Crystals of space group I-42d: calculated formation energy, lattice parameter a and band gap

The following table gives the formation energy, lattice parameter a and band gap of 8 crystals of space group I-42d, as calculated with LAK in VASP.

```
crystal  formation energy (eV/atom)  a (Å)  band gap (eV)
LiBS2                       −0.9688  5.359            3.2
AgBS2                       −0.3797  5.616            2.8
InAuTe2                     −0.3795  6.565            0.0
AlAuTe2                     −0.3605  6.375            0.6
GaAuTe2                     −0.3295  6.380            0.0
ZnGeAs2                     −0.2556  5.775            0.7
CdPbP2                      −0.0119  6.125            0.0
SiGe2Sn                      0.0651  5.939            0.7
```

The lattice parameter a ranged from 5.359 Å for LiBS2 to 6.565 Å for InAuTe2. A tendency was apparent for the band gap to be smaller in crystals whose lattice parameter a was larger. An exception to this tendency was AlAuTe2: its lattice parameter a was larger than that of CdPbP2 (6.375 Å against 6.125 Å), yet its band gap was larger (0.6 eV against 0.0 eV). The series AlAuTe2 6.375 Å, GaAuTe2 6.380 Å, InAuTe2 6.565 Å showed a lattice parameter a that rose with each step down the group. Among the crystals in the table, 3 contain tellurium. Their mean lattice parameter a was 6.440 Å, while that of the others was 5.763 Å.